### Calculated density and volume per atom of crystals of space group Fm-3m

We calculate the density and volume per atom of 10 crystals of space group Fm-3m. We use LDA and run the calculations in VASP. The table below shows the results. The mean atomic mass is not a calculated result. It follows from the formula alone.

```
crystal     density (g/cm³)  mean atomic mass (u)  volume per atom (Å³)
Rb2NaGaCl6              3.3                    48                 24.27
KBa3                    3.3                   113                 56.59
GaSn3                   7.6                   106                 23.30
ZnHg3                  13.3                   167                 20.90
Rb3Sr                   2.1                    86                 68.85
Na3In                   2.8                    46                 26.89
Ti3Ta                   8.3                    81                 16.14
ZnSn3                   7.5                   105                 23.29
GaP3                    4.6                    41                 14.66
Li3Pb                   5.5                    57                 17.20
```

Rb3Sr shows the lowest density, 2.1 g/cm³. ZnHg3 shows the highest, 13.3 g/cm³. The table shows a trend. The density is usually lower in crystals whose volume per atom is larger. An exception is GaSn3 against GaP3. Its volume per atom is larger (23.30 Å³ against 14.66 Å³), yet its density is higher (7.6 g/cm³ against 4.6 g/cm³). The atoms of GaSn3 are heavier on average than those of GaP3, at 106 u against 41 u. This explains the higher density of GaSn3, even though its volume per atom is larger.